Calculated band gap and mean nearest-neighbour distance for 7 crystals that contain copper (PBE, VASP).

| crystal | band gap (eV) | mean nearest-neighbour distance (Å) |
|---|---|---|
| AlInCu2S4 (I-4) | 0.70 | 2.327 |
| CuAgS (Pnma) | 0.55 | 2.330 |
| Cu3AgSO (R3m) | 1.07 | 1.975 |
| TaAl6Cu2Mo2 (Cm) | 0.00 | 2.624 |
| La2Cu2Ag (P4/mbm) | 0.00 | 2.835 |
| Cu2Ag2SO (Cmm2) | 0.62 | 1.990 |
| CoCuSn2 (P-6m2) | 0.00 | 2.572 |

The mean nearest-neighbour distance hardly differs between Cu3AgSO (1.975 Å) and Cu2Ag2SO (1.990 Å), yet the band gap does: 1.07 eV against 0.62 eV. On the whole, crystals with a larger mean nearest-neighbour distance have a smaller band gap, though not without exception. The trend fails for AlInCu2S4 and Cu2Ag2SO. Although the mean nearest-neighbour distance of AlInCu2S4 is larger (2.327 Å, against 1.990 Å), its band gap is larger, at 0.70 eV against 0.62 eV.